This covers 8 crystals that contain lithium. The refractive index, static permittivity and band gap in the table were all obtained from PBEsol calculations in Quantum ESPRESSO. PBEsol band gaps are typically on the small side compared with measurements.

```
crystal   structure  long-wavelength refractive index  static relative permittivity  band gap (eV)
LiHF2          R-3m                               1.4                           7.0          8.094
LiSbF6        Fm-3m                               1.4                           5.3          4.777
LiMgAlF6       P312                               1.4                           5.9          7.607
LiNO3          R-3c                               1.6                           7.3          3.084
Li2VCuS4      P-42m                               2.1                           5.2          1.228
Li8Te3S       Pm-3m                               2.2                           8.6          2.241
Li2SnN2       P-3m1                               2.5                          17.0          2.052
NaLi2Sb     Heusler                               3.0                          16.2          0.681
```

There is a general tendency for the refractive index to be higher where the static permittivity is higher, with some exceptions. LiHF2 doesn't fit that tendency. Its static permittivity is higher than that of Li2VCuS4 (7.0 against 5.2), yet its refractive index is lower (1.4 against 2.1). Taking the 3 crystals that contain fluorine as one group, their mean static permittivity is 6.1, while the other crystals average 10.9.